Computed shear modulus and density of crystals that contain lead

We calculated shear modulus and density for 18 crystals that contain lead. The method was MACE-MPA-0. The program was MACE. The results are listed below.

<table>
<tr><th>crystal</th><th>structure</th><th>shear modulus (GPa)</th><th>density (g/cm³)</th></tr>
<tr><td>SiPbB2O6</td><td>R-3</td><td>65.71</td><td>5.522</td></tr>
<tr><td>Mg4PbBi2P2</td><td>P4/mmm</td><td>13.20</td><td>5.047</td></tr>
<tr><td>SrPbO2</td><td>P4/mmm</td><td>40.13</td><td>7.523</td></tr>
<tr><td>CdPbTeSe</td><td>R3m</td><td>14.89</td><td>7.432</td></tr>
<tr><td>Pb2SeS</td><td>Pmmn</td><td>22.33</td><td>7.584</td></tr>
<tr><td>SiGe2Pb</td><td>Pmm2</td><td>19.51</td><td>5.959</td></tr>
<tr><td>La2AgAu4Pb</td><td>R-3m</td><td>11.78</td><td>11.883</td></tr>
<tr><td>Mg2Pb2Te3Se</td><td>Pmmm</td><td>22.43</td><td>6.373</td></tr>
<tr><td>LaNbPb2O6</td><td>C2/m</td><td>38.06</td><td>7.745</td></tr>
<tr><td>HfSi3PbO9</td><td>P-6c2</td><td>48.21</td><td>5.143</td></tr>
<tr><td>CaTi2PbO6</td><td>Pmm2</td><td>41.97</td><td>5.284</td></tr>
<tr><td>SrSn2PbO6</td><td>Pmm2</td><td>71.65</td><td>7.394</td></tr>
<tr><td>Ti2SnPb3O9</td><td>Pm</td><td>37.14</td><td>7.372</td></tr>
<tr><td>Na4PbO3</td><td>Cc</td><td>12.51</td><td>3.992</td></tr>
<tr><td>HgPb2B2O6</td><td>R-3m</td><td>9.23</td><td>7.871</td></tr>
<tr><td>SrTi2PbO6</td><td>Fm-3m</td><td>96.79</td><td>6.503</td></tr>
<tr><td>ScPb2SbO6</td><td>P4/mmm</td><td>79.20</td><td>8.126</td></tr>
<tr><td>Li2PbO2</td><td>C2/c</td><td>12.63</td><td>5.577</td></tr>
</table>

In this table, density and shear modulus show no clear relation. The density ranges from 3.992 g/cm³ for Na4PbO3 to 11.883 g/cm³ for La2AgAu4Pb. Compare CdPbTeSe with SrSn2PbO6. Their densities nearly match, at 7.432 g/cm³ and 7.394 g/cm³. Their shear moduli do not, at 14.89 GPa and 71.65 GPa.